# Table of mean nearest-neighbour distance, minimum direct gap, effective electron mass and formation energy for crystals of space group Cm

For 9 crystals of space group Cm, the mean nearest-neighbour distance, minimum direct gap, effective electron mass and formation energy were calculated with PBE, using VASP 6.6.1, and the results are collected in the following table.

```
crystal      mean nearest-neighbour distance (Å)  minimum direct gap (eV)  electron mass (mₑ)  formation energy (eV/atom)
MgZn5Te6                                    2.69                     1.15                 0.1                       -0.52
MgCdSn2O6                                   2.05                     1.25                 0.2                       -1.68
TiSiN2O                                     1.73                     2.05                 1.8                       -1.71
Lu2HfSiO7                                   1.86                     4.51                 0.4                       -3.33
Sc5GaN6                                     2.09                     1.53                 0.5                       -1.52
ZnCdPb4O6                                   2.19                     1.72                 0.9                       -1.04
ZnCd2Te3                                    2.76                     0.60                 0.1                       -0.45
ScAlIn4N6                                   2.07                     0.82                 0.1                       -0.41
Cs2Rb2Se3S3                                 2.74                     1.09                 0.7                       -0.82
```

The mean nearest-neighbour distance ranges from 1.73 Å for TiSiN2O to 2.76 Å for ZnCd2Te3. On the whole, the crystals with the larger mean nearest-neighbour distance are those with the smaller minimum direct gap. MgZn5Te6 and ScAlIn4N6 form an exception: with mean nearest-neighbour distance values of 2.69 Å and 2.07 Å, the minimum direct gap of MgZn5Te6 (1.15 eV) is larger than that of ScAlIn4N6 (0.82 eV).